Calculated volume per atom, Young's modulus and formation energy for crystals that contain lithium

Each of the 12 crystals that contain lithium in this table has its volume per atom, Young's modulus and formation energy given, calculated with PBEsol in the unnamed code. Some of these crystals exist only on paper, and calculations like these do not tell whether all of them can be made.

```
crystal     structure  volume per atom (Å³)  Young's modulus (GPa)  formation energy (eV/atom)
Li2CrO4          Cmcm                 10.64                   69.1                     -2.0454
CaLiGa          P-6m2                 22.46                   34.9                     -0.2587
LiCoIrSi         R-3m                 10.98                  313.3                     -0.5622
Li6BrClO2      P4/mmm                 11.76                   96.0                     -1.8165
Li2CdSiO4      Pmn2_1                 10.96                  104.3                     -2.2369
CaLi2        P6_3/mmc                 27.15                   21.5                     -0.0199
RbLiTaNbO6        R3m                 12.82                  121.1                     -2.5886
Li4CuAg3S4      I-42m                 16.45                   56.5                     -0.6883
Li2ZnAl          Pmma                 14.63                   98.4                     -0.2172
LiGa            Fd-3m                 14.55                   78.0                     -0.3429
LiCoIrSi        F-43m                 10.97                  302.4                     -0.5797
LiAl5O8          Pmna                  8.87                  301.6                     -3.0133
```

Crystals with a larger volume per atom mostly have a lower Young's modulus. RbLiTaNbO6 and Li2CrO4 go against this. RbLiTaNbO6 has the larger volume per atom, 12.82 Å³ to 10.64 Å³, while its Young's modulus of 121.1 GPa is higher than the 69.1 GPa of Li2CrO4. Li2CdSiO4 (volume per atom 10.96 Å³) and LiCoIrSi (F-43m) (volume per atom 10.97 Å³) are nearly level in volume per atom. In Young's modulus they differ clearly, 104.3 GPa against 302.4 GPa. The 3 crystals that contain silicon have a mean Young's modulus of 240.0 GPa. The others average 97.5 GPa. The Young's modulus ranges from 21.5 GPa for CaLi2 up to 313.3 GPa for LiCoIrSi (R-3m).